## Calculated minimum optical phonon frequency, static permittivity, electronic permittivity and effective hole mass for crystals of two elements

Calculated minimum optical phonon frequency, static permittivity, electronic permittivity and effective hole mass for 11 crystals of two elements. Method PBE+D3(BJ), program VASP.

```
crystal	min. optical phonon at Γ (cm⁻¹)	static relative permittivity	electronic relative permittivity	hole mass (mₑ)
V2O5 (Pmmn)	68	18	5.6	3.209
SnO (Pmn2_1)	96	15	7.5	0.913
BiI3 (R-3)	34	13	6.8	1.103
P2Se3 (P2_1/c)	19	12	10.6	0.758
BiBr3 (P-31m)	35	12	4.9	1.261
AlAs (wurtzite)	67	11	9.3	0.295
PI3 (R-3)	40	10	7.2	1.490
GaS (R3m)	72	9	6.6	0.400
SnO2 (P6_3mc)	45	9	4.2	1.570
AlCl3 (C2/m)	114	6	3.1	1.585
H2O (I4_1/amd)	191	5	2.4	3.528
```

Where the effective hole mass is larger, the electronic permittivity is mostly lower. V2O5 and SnO2 go against the trend. Effective hole mass: 3.209 mₑ and 1.570 mₑ. Electronic permittivity: 5.6 and 4.2, so the electronic permittivity of V2O5 is higher. Another exception: the effective hole mass of SnO is larger than that of GaS (0.913 mₑ vs. 0.400 mₑ), yet the electronic permittivity of SnO is higher (7.5 vs. 6.6). H2O has the largest effective hole mass in the table, 3.528 mₑ. AlAs has the smallest, 0.295 mₑ.